Calculated mean nearest-neighbour distance and Young's modulus of crystals that contain sodium

The table lists the mean nearest-neighbour distance and Young's modulus of 10 crystals that contain sodium, calculated with PET-OMAD-S in UPET.

```
crystal           structure  mean nearest-neighbour distance (Å)  Young's modulus (GPa)
NaH               rock salt                                 2.40                   43.0
Na3P               P6_3/mmc                                 2.87                   36.6
Na3LiH4               Pm-3m                                 2.32                   44.6
K3NaIn4Te8             P422                                 3.01                   25.7
NaLiS          half-Heusler                                 2.66                   32.0
K4Na4Si3GeAs8            C2                                 2.72                   23.8
NaY2CuS4               Cmcm                                 2.53                   82.6
Na6CdBr8              Fm-3m                                 2.88                   25.5
NaC8                   Fddd                                 1.57                  218.0
BaNaAl8                Cmmm                                 2.80                   64.2
```

Crystals with a larger mean nearest-neighbour distance tend to have a lower Young's modulus. Na3P and K4Na4Si3GeAs8 run against this tendency. Na3P has the larger mean nearest-neighbour distance of the two (2.87 Å against 2.72 Å), yet its Young's modulus is higher (36.6 GPa against 23.8 GPa). The Young's modulus is highest for NaC8 and lowest for K4Na4Si3GeAs8.